The following table gives calculated values for the mean nearest-neighbour distance, surface energy and work function of 9 films with (100) faces. The calculations were carried out in SIESTA with optB88-vdW.

```
crystal,crystal structure,film,mean nearest-neighbour distance (Å),surface energy (J/m²),work function (eV)
IrTe2(100),C2/m,10.1 Å,2.646,0.78,4.9
Ni2SiGe(100),Pmn2_1,10.2 Å,2.311,1.79,4.6
InAg3(100),I4/mmm,6.3 Å,2.931,1.01,4.2
CuAgO(100),P4_322,8.8 Å,1.938,0.98,5.6
CdAg2(100),Immm,9.1 Å,2.906,1.09,4.1
TiVNiGe(100),Pmn2_1,4.2 Å,2.392,1.82,4.5
NiSi(100),Pnma,10.3 Å,2.302,2.31,4.8
TiMoSi2(100),P2_1/m,9.7 Å,2.527,1.75,4.0
SnSb(100),I-4m2,6.1 Å,3.139,0.39,4.0
```

The table suggests an inverse connection between mean nearest-neighbour distance and work function. Crystals with a larger mean nearest-neighbour distance usually show a smaller work function. The tendency does not hold for every pair. Compare InAg3(100) and TiMoSi2(100): InAg3(100) has the larger mean nearest-neighbour distance (2.931 Å against 2.527 Å), while its work function is larger (4.2 eV against 4.0 eV).